Below are 8 sheets that contain zirconium with their band gap, ionisation energy and electron affinity. The values come from LDA calculations run in GPAW 26.7.0. The structures were relaxed with a different method, r2SCAN+D3(BJ), before these calculations.

```
crystal,form,band gap (eV),ionisation energy (eV),electron affinity (eV)
ZrHfSe4,2 layers,0.302,5.75,5.450
Zr2Se3S,3 layers,0.306,5.88,5.572
Zr2HfSe6,4 layers,0.336,5.79,5.453
ZrHf2Se6,single layer,0.409,5.73,5.319
ZrHfSe2S2,2 layers,0.481,6.02,5.540
ZrSn3S8,2 layers,0.590,6.79,6.197
ZrHfSn2S8,single layer,1.188,6.78,5.593
ZrPbBr6,2 layers,2.598,7.12,4.522
```

Where the ionisation energy is higher, the band gap is mostly larger too. Zr2Se3S and ZrHf2Se6 go against this. Although Zr2Se3S has the higher ionisation energy of the two (5.88 eV and 5.73 eV), its band gap of 0.306 eV is smaller than the 0.409 eV of ZrHf2Se6. Of the crystals listed, 5 contain selenium. Their mean band gap is 0.367 eV, while the remaining crystals average 1.459 eV. The band gap is largest for ZrPbBr6, at 2.598 eV, and smallest for ZrHfSe4, at 0.302 eV.